Crystals of space group Pmm2: density and volume per atom

Calculations with MACE-MPA-0+D3(BJ), run in MACE, provide the density and volume per atom of the 15 crystals of space group Pmm2 in the table below. Unlike the other columns, the mean atomic mass comes from the formula alone, not from the calculations.

```
crystal	mean atomic mass (u)	density (g/cm³)	volume per atom (Å³)
CdHg3I8	144.12	5.93	40.33
Al2In2Sb3As	90.48	5.02	29.95
AlInSbAs	84.62	4.95	28.41
NaAuICl	95.58	5.88	27.00
ZrTiI2N2	70.15	5.16	22.58
Mo2TeSe3	92.74	7.18	21.44
ZrSnPb2O6	72.03	8.29	14.43
TaNbO5	50.55	5.89	14.25
Ba2ZrTiO6	50.97	5.96	14.21
HfSnPb2O6	80.76	9.50	14.11
Ca2ZrTiO6	31.52	3.86	13.56
Sr2ZrTiO6	41.03	5.05	13.49
InB3PN3	27.53	3.65	12.52
Hf3TiO8	59.28	9.11	10.81
SiGe3Sn4O16	40.70	6.28	10.76
```

- Of all entries, CdHg3I8 has the largest volume per atom, at 40.33 Å³, and SiGe3Sn4O16 the smallest volume per atom, at 10.76 Å³.
- The mean atomic mass and the volume per atom tend to rise together: a higher mean atomic mass usually comes with a larger volume per atom.
- Hf3TiO8 runs against this tendency: its mean atomic mass is higher than that of Ca2ZrTiO6 (59.28 u against 31.52 u), yet its volume per atom is smaller (10.81 Å³ against 13.56 Å³).
- NaAuICl and Al2In2Sb3As also break the tendency: NaAuICl has the higher mean atomic mass, 95.58 u against 90.48 u, but its volume per atom of 27.00 Å³ is smaller than the 29.95 Å³ of Al2In2Sb3As.